# Calculated maximum shift of a host atom and density of states near the Fermi level of point defects in crystals that contain carbon

I calculated maximum shift of a host atom and density of states near the Fermi level for 8 point defects in crystals that contain carbon with r2SCAN, using the unnamed code. The results are collected in the table below.

| crystal | crystal structure | defect | max. shift of a host atom (Å) | DOS within 0.4 eV of the Fermi level (states/eV per atom) |
|---|---|---|---|---|
| V3Al2WC2 | P3m1 | V-on-Al antisite (next to 6 Al, 3 V and 3 W), cell of 32 atoms | 0.02 | 0.6 |
| TiWC2 | P-6m2 | Ti vacancy, cell of 31 atoms | 0.06 | 0.3 |
| Ti3CN2 | P-3m1 | N vacancy, cell of 23 atoms | 0.07 | 0.4 |
| TiNbCN | P-6m2 | N vacancy (next to 1 Nb and 4 Ti), cell of 35 atoms | 0.09 | 0.5 |
| TiNb3C2N2 | P-6m2 | N vacancy, cell of 31 atoms | 0.15 | 0.4 |
| Si9GeC4 | Cm | C vacancy (site 4 of 4), cell of 41 atoms | 1.46 | 0.2 |
| Si4GeC3 | P-43m | Si interstitial, cell of 65 atoms | 1.87 | 0.0 |
| Si3Ge7C4 | R3m | Ge interstitial, cell of 43 atoms | 2.03 | 0.2 |

I find the largest maximum shift of a host atom for the Ge interstitial in Si3Ge7C4 (2.03 Å) and the smallest for the V-on-Al antisite in V3Al2WC2 (0.02 Å). On the whole, a higher density of states near the Fermi level goes with a smaller maximum shift of a host atom in this table. This does not hold for the N vacancy in TiNbCN and the Ti vacancy in TiWC2. Although the N vacancy in TiNbCN has the higher density of states near the Fermi level (0.5 states/eV per atom against 0.3 states/eV per atom), its maximum shift of a host atom of 0.09 Å is larger than that of the Ti vacancy in TiWC2, 0.06 Å. The mean maximum shift of a host atom is 1.79 Å for the 3 crystals that contain germanium and 0.08 Å for those that do not.